The table lists the minimum direct gap, density and volume per atom of 11 crystals that contain caesium. All values were calculated with PBEsol in VASP.

```
crystal     structure  minimum direct gap (eV)  density (g/cm³)  volume per atom (Å³)
CsMg4As2P      P4/mmm                      1.2              3.3                 25.70
Cs2BrCl       Heusler                      4.8              4.4                 36.15
Cs2BrCl        P4/mmm                      4.6              4.4                 36.14
Cs2Se            Pnma                      1.9              4.5                 42.71
CsKY2Cd2N4      I-42m                      1.1              4.5                 23.06
CsPbI3           Amm2                      1.3              5.1                 47.15
Cs2CuBiBr6      Fm-3m                      1.5              5.2                 32.44
Cs4NiPtH4      P4/mmm                      0.4              5.4                 24.38
CsPbI3           Pnma                      2.4              5.5                 43.84
CsLuTi2O6        Amm2                      3.0              6.6                 12.51
CsLiTa2O6         R3m                      2.7              7.5                 13.24
```

The minimum direct gap ranges from 0.4 eV for Cs4NiPtH4 to 4.8 eV for Cs2BrCl (Heusler). There is no clear link between the minimum direct gap and the volume per atom in these data. The mean minimum direct gap is 3.6 eV for the 3 crystals that contain bromine, and 1.8 eV for the rest.